The bulk modulus, mean nearest-neighbour distance and Young's modulus of 18 crystals that contain barium were calculated with MACE 0.3.16 at the MACE-MPA-0 level and are collected in the table. Note on the columns: the mean atomic mass is taken from the formula, not calculated.

```
crystal                    mean atomic mass (u)  bulk modulus (GPa)  mean nearest-neighbour distance (Å)  Young's modulus (GPa)
BaHfAl2O6 (P2_1/m)                           47               70.63                                 1.88                     73
Ba2SrCaTi4O12 (I4/mmm)                       39              173.96                                 2.14                    248
Ba2TaAlO6 (Fm-3m)                            58              160.09                                 2.17                    235
Ba2MgTeO6 (Fm-3m)                            52              104.21                                 2.18                    157
Ba4ZrTiSn2O12 (I4/mmm)                       56              140.56                                 2.23                    209
Ba2LaCu2BiO7 (Pmm2)                          66               94.47                                 2.24                    119
Ba3ZrNbSnO9 (Amm2)                           57              119.58                                 2.25                    195
BaPdO2 (P4/mmm)                              69               84.28                                 2.27                    107
BaPbO3 (cubic perovskite)                    79               97.01                                 2.36                    137
BaTiS3 (cubic perovskite)                    56               65.92                                 2.61                     86
BaEuO2 (P4/mmm)                              80               74.28                                 2.69                    113
Ba3CdO4 (Pm-3m)                              74               68.09                                 2.72                     90
BaMg2P2 (P-3m1)                              50               59.23                                 2.76                     96
BaCaAl2Ga6 (C222)                            65               43.33                                 2.77                     56
Ba2CoAgAs2 (Pmm2)                            99               42.79                                 2.77                     65
BaCa3O (Pm-3m)                               55               26.37                                 2.88                     21
BaSrSn (Imm2)                               115               21.53                                 3.49                     33
Ba4BiSb (Cmcm)                              147               21.59                                 3.61                     30
```

Ba2SrCaTi4O12 has the highest Young's modulus in the table (248 GPa), and BaCa3O the lowest Young's modulus (21 GPa). The bulk modulus generally follows the Young's modulus: where one is higher, the other is usually higher. Compare BaMg2P2 and BaHfAl2O6: 96 GPa against 73 GPa for the Young's modulus, but 59.23 GPa against 70.63 GPa for the bulk modulus, so the bulk modulus of BaMg2P2 is lower despite its higher Young's modulus. Of the crystals listed, 12 contain oxygen. Their mean Young's modulus is 142 GPa, compared with 61 GPa for the rest.